Below are 13 point defects in crystals that contain oxygen with their gap between filled and empty levels and maximum shift of a host atom. Every value comes from a PBEsol calculation in VASP.

| crystal | crystal structure | defect | gap between filled and empty levels (eV) | max. shift of a host atom (Å) |
|---|---|---|---|---|
| WO3 | ReO3 type | Cu interstitial, cell of 33 atoms | 0.00 | 0.03 |
| LiIO3 | P6_3 | H interstitial, cell of 31 atoms | 0.00 | 0.43 |
| KLiTa2O6 | R3 | Li-on-Ta antisite (site 1 of 2), cell of 30 atoms | 0.00 | 0.38 |
| GaInO3 | R-3 | Ga vacancy, cell of 39 atoms | 0.00 | 0.28 |
| GeO2 | P3_221 | H interstitial, cell of 28 atoms | 0.00 | 0.38 |
| BSbO4 | I-4 | Sb vacancy, cell of 23 atoms | 0.05 | 0.73 |
| Mg2GeSnO6 | R3 | Mg vacancy (site 1 of 2), cell of 39 atoms | 0.11 | 0.27 |
| ZrHfO4 | P-4m2 | Zr vacancy, cell of 23 atoms | 0.16 | 0.28 |
| YAlO3 | R32 | H interstitial, cell of 41 atoms | 0.20 | 1.08 |
| Ba2TiSnO6 | Amm2 | O vacancy (next to 2 Sn), cell of 29 atoms | 0.66 | 0.19 |
| Ba3ZrSn2O9 | P4/mmm | Zr-on-Sn antisite, cell of 30 atoms | 2.74 | 0.03 |
| Al2O3 | R-3c | O vacancy, cell of 39 atoms | 4.05 | 0.11 |
| SiCO4 | P2_1 | O vacancy (site 2 of 4), cell of 23 atoms | 5.40 | 0.57 |

The gap between filled and empty levels does not follow the maximum shift of a host atom in any clear way within this set.